## Computed elastic constant C44, refractive index and lattice parameter a across crystals of space group I4/m

Below are 7 crystals of space group I4/m with their elastic constant C44, refractive index and lattice parameter a. Each value was computed in the unnamed plane-wave code at the PBEsol level.

```
crystal	C44 (GPa)	long-wavelength refractive index	a (Å)
In2TeS4	8.1	2.9	7.257
Sc4InN5	154.9	3.2	7.130
Ba4PbO5	33.1	2.3	8.572
Sr4CaO5	57.5	2.0	7.988
Ba4CaO5	36.2	2.1	8.457
Sc4GaN5	161.2	3.3	6.992
Ba4SrO5	36.6	2.1	8.568
```

The refractive index is highest for Sc4GaN5 and lowest for Sr4CaO5. The two values are 3.3 and 2.0. In most cases, where the refractive index is higher, the lattice parameter a is smaller. Ba4PbO5 goes against this. Its refractive index is higher than that of Sr4CaO5 (2.3 against 2.0). Yet its lattice parameter a is larger (8.572 Å against 7.988 Å). The 4 crystals that contain oxygen have a mean refractive index of 2.1. The rest average 3.1.